# Results: degree of spin polarisation near the Fermi level, net spin moment per atom, lattice parameter a and Fermi velocity for crystals of space group I-4m2 that contain nickel

The table below lists the degree of spin polarisation near the Fermi level, net spin moment per atom, lattice parameter a and Fermi velocity of 8 crystals of space group I-4m2 that contain nickel, which I calculated with PBEsol in GPAW 26.7.0.

| crystal | degree of spin polarisation (%) | net moment per atom (μB) | a (Å) | mean Fermi velocity (×10⁵ m/s) |
|---|---|---|---|---|
| MnFeNi2 | 15.02 | 1.758 | 3.50 | 2.343 |
| AlCoNiRu | 28.97 | 0.602 | 3.62 | 2.365 |
| AlCoNiRh | 46.96 | 0.526 | 3.69 | 2.566 |
| AlCoNiCu | 63.76 | 0.240 | 3.61 | 1.834 |
| Ni2PdPt | 65.12 | 0.534 | 3.68 | 2.551 |
| CoNi2Cu | 68.00 | 0.700 | 3.47 | 2.590 |
| CoNi2Pd | 74.15 | 0.849 | 3.58 | 2.702 |
| Ni2AuPd | 76.13 | 0.356 | 3.72 | 2.243 |

The lattice parameter a ranges from 3.47 Å for CoNi2Cu to 3.72 Å for Ni2AuPd. As a rule in this table, a larger lattice parameter a goes together with a smaller net spin moment per atom. I note AlCoNiRh against AlCoNiCu as an exception: the lattice parameter a is 3.69 Å vs. 3.61 Å, so the lattice parameter a of AlCoNiRh is larger, while its net spin moment per atom, 0.526 μB, is larger than the 0.240 μB I get for AlCoNiCu. Mean lattice parameter a: 3.66 Å for the 3 crystals that contain palladium, 3.58 Å for the others.